Table of density and lattice parameter a for crystals with the rock-salt structure

The values in the table are computed ones: the density and lattice parameter a of 6 crystals with the rock-salt structure, from TPSS runs in VASP 6.6.1. Unlike the other columns, the mean atomic mass needs no calculation. It follows from the formula.

```
crystal,density (g/cm³),mean atomic mass (u),a (Å)
FeO,6.1,35.9,4.282
NdTe,6.8,135.9,6.414
PbS,7.4,119.6,5.990
PbTe,7.9,167.4,6.546
PbSe,8.0,143.1,6.197
GaTl,8.9,137.1,5.898
```

Most crystals with a higher mean atomic mass also show a larger lattice parameter a, but this holds as a tendency rather than a rule. The tendency does not hold for PbSe and NdTe. The mean atomic mass of PbSe is higher, 143.1 u compared with 135.9 u, but its lattice parameter a, 6.197 Å, is smaller than that of NdTe, 6.414 Å.